For 8 crystals that contain tellurium, the isotopically pure lattice thermal conductivity at 300 K, mean nearest-neighbour distance and density are given in the following table. The values were obtained from calculations with PET-MAD-S 1.6+D3(BJ) in UPET. It should be kept in mind that the mean atomic mass follows from the formula and is not a result of the calculations.

```
crystal     structure  lattice thermal conductivity at 300 K, single isotopes (W/(m K))  mean nearest-neighbour distance (Å)  density (g/cm³)  mean atomic mass (u)
MgTe        NiAs type                                                                 4                                2.951              4.9                    76
SrTe        rock salt                                                                11                                3.324              4.9                   108
Li2Te    antifluorite                                                                12                                2.780              3.5                    47
MgTe         wurtzite                                                                13                                2.782              3.8                    76
BeTe             R-3m                                                                20                                2.459              4.9                    68
WTeS              R3m                                                                22                                2.520              8.9                   114
ZnTe         wurtzite                                                                29                                2.629              5.7                    96
BTe             P-3m1                                                                78                                1.988              5.6                    69
```

For BTe, the isotopically pure lattice thermal conductivity at 300 K is highest in the table, at 78 W/(m K). For MgTe (NiAs type), it is lowest, at 4 W/(m K). When the crystals are compared in pairs, the one with the larger mean nearest-neighbour distance usually has the lower isotopically pure lattice thermal conductivity at 300 K. The trend does not hold everywhere. Compared with BeTe, ZnTe has a larger mean nearest-neighbour distance (2.629 Å against 2.459 Å), but its isotopically pure lattice thermal conductivity at 300 K is higher (29 W/(m K) against 20 W/(m K)).